Computed values of formation energy, density and mean nearest-neighbour distance for crystals of four elements

For 18 crystals of four elements, the formation energy, density and mean nearest-neighbour distance were calculated with PBE, using GPAW. The results are given in the table below.

```
crystal,formation energy (eV/atom),density (g/cm³),mean nearest-neighbour distance (Å)
WSiGeS6 (P2),-0.21,2.7,2.1861
Si2GeSnO8 (C2),-2.06,3.2,1.6834
Al2In3As4P (Cm),-0.34,4.6,2.5009
SrSc2SnO6 (R32),-2.68,4.9,2.0460
BaCaTi2O6 (P4/mmm),-3.05,4.9,2.1400
Cd4BiAsCl2 (P3m1),-0.32,5.0,2.7415
AlGa3In2Sb6 (Cm),-0.14,5.2,2.7147
In2CdSiO6 (P4/mmm),-0.92,6.4,2.0243
LaLuNb2O8 (I-4),-3.13,6.5,1.9612
LuYAl2O6 (R3),-3.22,6.6,1.9650
Nb8Al2C3N3 (P-3m1),-0.76,7.1,2.2654
TiAlAgRu (F-43m),-0.32,7.7,2.7109
Hf2SiGeO8 (I-4),-2.77,7.8,1.8075
Ta2Mo2Si7Ge (Imm2),-0.39,7.9,2.6658
Nb3AlPtMo3 (R3),-0.26,10.0,2.5959
AlNiCuW (P4mm),-0.12,10.5,2.5433
PdPt3Si3Ge (Pm),-0.57,11.2,2.4607
Hf2Ta3WC6 (C2),-0.66,13.9,2.2342
```

Among these crystals, the formation energy of AlNiCuW is the highest, at -0.12 eV/atom. That of LuYAl2O6 is the lowest, at -3.22 eV/atom. In most cases, the crystals with a larger mean nearest-neighbour distance are also those with a higher formation energy.

An exception is found in Ta2Mo2Si7Ge and WSiGeS6: although the mean nearest-neighbour distance of Ta2Mo2Si7Ge is larger (2.6658 Å against 2.1861 Å), its formation energy is lower than that of WSiGeS6 (-0.39 eV/atom against -0.21 eV/atom). For the 7 crystals that contain oxygen, the formation energy averages -2.55 eV/atom. The other crystals average -0.37 eV/atom.